## Crystals of space group P4/mmm that contain chlorine: band gaps

Below are the band gaps of 6 crystals of space group P4/mmm that contain chlorine. They were calculated with HSE06. The program was VASP 6.6.1. The structures used here were not relaxed with the same method. Their relaxation had been done with r2SCAN. The mean atomic mass is fixed by the composition. It was not calculated.

```
crystal,band gap (eV),mean atomic mass (u)
K2NiCl4,3.4,39.8
K2CuCl4,2.4,40.5
K2PdCl4,3.1,46.6
K2PtCl4,3.3,59.3
Cs2ScTlCl6,0.0,72.8
CsSnICl2,1.0,89.9
```

As a rule, a larger band gap goes with a lower mean atomic mass in this table. K2PtCl4 and K2CuCl4 form an exception. K2PtCl4 has the larger band gap of the two, with 3.3 eV against 2.4 eV. Its mean atomic mass, however, is higher, with 59.3 u against 40.5 u. The band gap ranges from 0.0 eV for Cs2ScTlCl6 to 3.4 eV for K2NiCl4.